**Table of ionisation energy and minimum direct gap for films that contain aluminium**

We consider 10 films that contain aluminium. Their ionisation energy and minimum direct gap were computed in CP2K at the PBE level and are listed below. Each structure had first been relaxed with a different method, PBEsol.

```
crystal,crystal structure,film,ionisation energy (eV),minimum direct gap (eV)
AlInCu2O4(11-20),R-3m,4.6 Å,4.47,0.3
Al3Ga2Sb5(100),C2,14.5 Å,4.51,0.4
Al4GaAs5(100),Imm2,6.0 Å,5.32,0.6
SrAl2InSb(11-20),P3m1,4.5 Å,3.96,0.7
Al2BAs3(11-20),P3m1,7.6 Å,5.23,0.9
AlGaCu2O4(001),Pnnm,5.8 Å,4.77,1.0
AlBP2(11-20),R3m,7.0 Å,5.40,1.0
Al4GaSbAs4(11-20),R3m,8.2 Å,4.98,1.2
Al3Ga2As3P2(11-20),R3m,7.9 Å,5.41,1.5
AlGaO3(11-20),R3c,4.9 Å,6.80,2.0
```

The minimum direct gap and the ionisation energy tend to rise together. Where the minimum direct gap is larger, the ionisation energy is mostly higher too. Compare AlGaCu2O4(001) and Al4GaAs5(100). The minimum direct gap of AlGaCu2O4(001) is larger, at 1.0 eV against 0.6 eV. Yet its ionisation energy is lower: 4.77 eV against 5.32 eV. The minimum direct gap spans a range from 0.3 eV for AlInCu2O4(11-20) to 2.0 eV for AlGaO3(11-20).